### Calculated density of states near the Fermi level and work function for a set of films with (110) faces

The table below lists the density of states near the Fermi level and work function of 12 films with (110) faces, calculated with r2SCAN+rVV10 in VASP. All calculations start from structures previously relaxed with PBE.

```
crystal         crystal structure                     film  DOS within 0.2 eV of the Fermi level (states/eV per atom)  work function (eV)
TiTaNbC3(110)                I4mm                    8.9 Å                                                       0.24                 3.8
Mg4CdAg5(110)              P4/mmm                    7.1 Å                                                       0.34                 4.2
MnPtSb(110)                     –  11 Å, Mn at the surface                                                       0.42                 4.7
Li2AgSn(110)                F-43m                    7.0 Å                                                       0.43                 4.1
Ta2NbSiC2(110)               I4mm                    6.6 Å                                                       0.47                 4.4
LiMg2Ag(110)              Heusler                    7.1 Å                                                       0.50                 3.9
TiRu(110)               CsCl type                    8.7 Å                                                       0.65                 4.7
W2Mo(110)                    C2/m                    9.0 Å                                                       0.71                 4.1
Mo(110)                       bcc                   13.4 Å                                                       0.73                 4.7
GaCo(110)               CsCl type                    6.1 Å                                                       0.85                 4.9
TiZnNiCu(110)                P4mm                    4.3 Å                                                       0.90                 4.4
ScAg(110)               CsCl type                    9.7 Å                                                       0.97                 3.8
```

ScAg(110) has the highest density of states near the Fermi level in the set, at 0.97 states/eV per atom, while the lowest density of states near the Fermi level belongs to TiTaNbC3(110), at 0.24 states/eV per atom. No clear relation between work function and density of states near the Fermi level shows up in this table.